# Calculated elastic constant C12 and maximum zone-centre phonon frequency without LO shift of crystals of space group P4/nmm

Below are PET-OMAD-S values of elastic constant C12 and maximum zone-centre phonon frequency without LO shift for 15 crystals of space group P4/nmm, all calculated with UPET.

```
crystal	C12 (GPa)	max. phonon at Γ, no LO shift (cm⁻¹)
CsMgBi	5.3	228.8
AlAgSi	69.3	373.1
NaMgBi	9.2	251.4
LiAl2Ag2	77.7	322.8
TaNbN	230.8	584.5
TaSiAs	125.4	417.1
TaSiGe	130.9	433.6
HfSiO	127.1	533.5
ZrSiSe	76.1	318.3
WO3	194.9	1023.7
TaNb	143.2	199.6
KMgBi	9.4	240.2
AgMo	173.4	254.0
TaVN	235.3	574.6
RbMgBi	8.9	232.8
```

Values of elastic constant C12 range from 5.3 GPa for CsMgBi to 235.3 GPa for TaVN. The maximum zone-centre phonon frequency without LO shift is usually higher where the elastic constant C12 is higher. Exceptions exist. One is TaNb, whose elastic constant C12 of 143.2 GPa is higher than the 69.3 GPa of AlAgSi, while its maximum zone-centre phonon frequency without LO shift of 199.6 cm⁻¹ is lower than the 373.1 cm⁻¹ of AlAgSi. Here the elastic constant C12 does not rise or fall monotonically along the group: NaMgBi 9.2 GPa, KMgBi 9.4 GPa, RbMgBi 8.9 GPa, CsMgBi 5.3 GPa.